Table of distance to the site's neighbours and change in volume per atom for point defects in crystals that contain indium

The table lists the distance to the site's neighbours and change in volume per atom of 17 point defects in crystals that contain indium, calculated with PBEsol in GPAW 26.7.0.

```
crystal      crystal structure                                                             defect  mean distance to neighbours (Å)  change in volume (%)
In4As3P                    R3m                                         Se-doped, cell of 32 atoms                             2.73                  1.08
In3As2P                   Imm2                                                           16.7% Ge                             2.48                 -1.43
AlInAs2                  P-4m2                                         Ge-doped, cell of 32 atoms                             2.54                  0.94
GaInAs2                    R3m                     25% Zn, −1% biaxial strain in the (0001) plane                             2.44                 -1.75
SrInAs                    P3m1                                                           11.1% Na                             3.06                 -1.15
In4AsP3                  I-42m                                         Te-doped, cell of 32 atoms                             2.85                  2.98
AlInAsP                    R3m                                         Ge-doped, cell of 32 atoms                             2.53                  0.71
Ga3InAs4                  Amm2                                         Sn-doped, cell of 32 atoms                             2.64                  2.19
In3SbP2                   P3m1  S-doped, +2% biaxial strain in the (0001) plane, cell of 24 atoms                             2.67                 -1.21
ScIn3N4                  Pm-3m                                         Zr-doped, cell of 32 atoms                             2.28                  1.46
Al3In2As3P2                R3m                                         Si-doped, cell of 30 atoms                             2.45                  0.63
Ga2InAs3                    R3                                         Si-doped, cell of 24 atoms                             2.39                 -1.79
VInC2                       Cm                11.1% Hf, +1.5% biaxial strain in the (11-20) plane                             2.15                 -0.40
Ga2InSb3                  P3m1                                         Zn-doped, cell of 24 atoms                             2.59                 -2.59
Al5InN6                     Cm                                         Pb-doped, cell of 24 atoms                             2.26                  5.22
Mg2In                    P-62m                                                           16.7% Au                             3.03                 -4.02
LuIn3               Cu3Au type                                         Zr-doped, cell of 32 atoms                             3.16                 -0.70
```

The distance to the site's neighbours is largest for Zr-doped LuIn3, with 3.16 Å, and smallest for VInC2 with 11.1% Hf, with 2.15 Å. The distance to the site's neighbours does not follow the change in volume per atom in any evident manner here.